Data brief: band gaps of crystals that contain aluminium

Using G0W0@r2SCAN in VASP, the band gaps were calculated for 7 crystals that contain aluminium, and the results are tabulated below. The geometries used were relaxed with r2SCAN+D3(BJ) in advance. Mean atomic masses are given for reference and follow from the formulae.

```
crystal,structure,band gap (eV),mean atomic mass (u)
AlIn7Te8,Cm,1.190,115.72
AlIn7Se8,Cm,1.520,91.41
Al2TeSe,P-3m1,1.919,65.13
Al2TeSe,R3m,2.029,65.13
AlIn7S8,Cm,2.075,67.95
AlSe,P6_3mc,2.173,52.98
AlPS4,I222,4.477,31.03
```

AlPS4 has the largest band gap (4.477 eV), while AlIn7Te8 has the smallest band gap (1.190 eV). As a tendency, a larger band gap goes with a lower mean atomic mass. For AlIn7S8 and Al2TeSe (P-3m1) the order is different: AlIn7S8 has the larger band gap (2.075 eV versus 1.919 eV), while its mean atomic mass (67.95 u) is higher than that of Al2TeSe (P-3m1) (65.13 u). Splitting the table, the 3 crystals that contain indium give a mean band gap of 1.595 eV, and the rest give 2.650 eV.